The table lists minimum direct gap and formation energy for 12 crystals that contain oxygen, calculated with PBE+D3(BJ) in VASP. The column for mean atomic mass is taken from the formula, not from the calculations. Not all of the crystals listed here are necessarily possible to make, and calculations of this kind cannot tell. Some exist only on paper.

```
crystal             mean atomic mass (u)  minimum direct gap (eV)  formation energy (eV/atom)
Bi2TeSeO (R3m)                     128.1                    1.156                       -0.51
Tl2O (R-3m)                        141.6                    0.453                       -0.60
Hg2TeO3 (Pma2)                      96.1                    2.351                       -0.64
ZnCdSn2O4 (P4/nmm)                  59.9                    1.138                       -1.12
AgSO3F (C2/m)                       34.5                    2.665                       -1.19
PbSb2O6 (R3)                        60.7                    1.439                       -1.24
GaInO2 (R3m)                        54.1                    0.278                       -1.24
SnO (Cmc2_1)                        67.4                    1.523                       -1.24
Si3Sb2O9 (P6_3/m)                   33.7                    4.349                       -2.32
Ta2Mo2O11 (R-3m)                    48.7                    2.642                       -2.40
LiLaO2 (P4/mmm)                     44.5                    1.091                       -2.82
ZrHfTi2O8 (Pmm2)                    41.1                    2.262                       -3.22
```

- The highest formation energy in the table belongs to Bi2TeSeO, at -0.51 eV/atom. At the other end is ZrHfTi2O8, with -3.22 eV/atom.
- The formation energy and the mean atomic mass tend to rise together: a higher formation energy usually comes with a higher mean atomic mass.
- The tendency does not hold for AgSO3F and Ta2Mo2O11. The formation energy of AgSO3F is higher, at -1.19 eV/atom against -2.40 eV/atom, but its mean atomic mass is lower: 34.5 u against 48.7 u.
- We find a further exception in ZnCdSn2O4 and SnO. Here ZnCdSn2O4 has the higher formation energy, -1.12 eV/atom versus -1.24 eV/atom, while its mean atomic mass of 59.9 u is lower than the value of 67.4 u for SnO.